Using r2SCAN+D4 in VASP, we calculated the minimum direct gaps of 11 crystals that contain selenium, and the results are listed below. Structure relaxation was done separately, with PBE+D3(BJ), ahead of the calculations reported here. For mean atomic mass, the formula is all that is needed, so this column is not a calculated property.

| crystal | structure | mean atomic mass (u) | minimum direct gap (eV) |
|---|---|---|---|
| Sb4SeS5 | Cm | 73 | 0.29 |
| MgIn2Se4 | R-3m | 81 | 0.88 |
| Ga2TeSe | P3m1 | 87 | 0.47 |
| CdSe | P3_221 | 96 | 1.10 |
| Al2SeS | P6_3mc | 41 | 2.71 |
| Al2SeS | R3m | 41 | 2.82 |
| InSb3Te3Se3 | Cm | 110 | 0.51 |
| InSbTe2Se | R3m | 114 | 0.22 |
| Al2SeS | P3m1 | 41 | 2.76 |
| As2Se3 | Pnma | 77 | 0.93 |
| Sb4Se3S3 | Pmc2_1 | 82 | 1.14 |

Of all entries, Al2SeS (R3m) has the largest minimum direct gap at 2.82 eV, and InSbTe2Se has the smallest minimum direct gap at 0.22 eV. On the whole, minimum direct gap and mean atomic mass pull in opposite directions here: where the minimum direct gap is larger, the mean atomic mass is usually lower. Counterexample: CdSe, minimum direct gap 1.10 eV, mean atomic mass 96 u, against Sb4SeS5, minimum direct gap 0.29 eV, mean atomic mass 73 u. The minimum direct gap is larger for CdSe, the mean atomic mass higher. Of the crystals listed, 3 contain aluminium. Their mean minimum direct gap is 2.76 eV, while the others have a mean of 0.69 eV.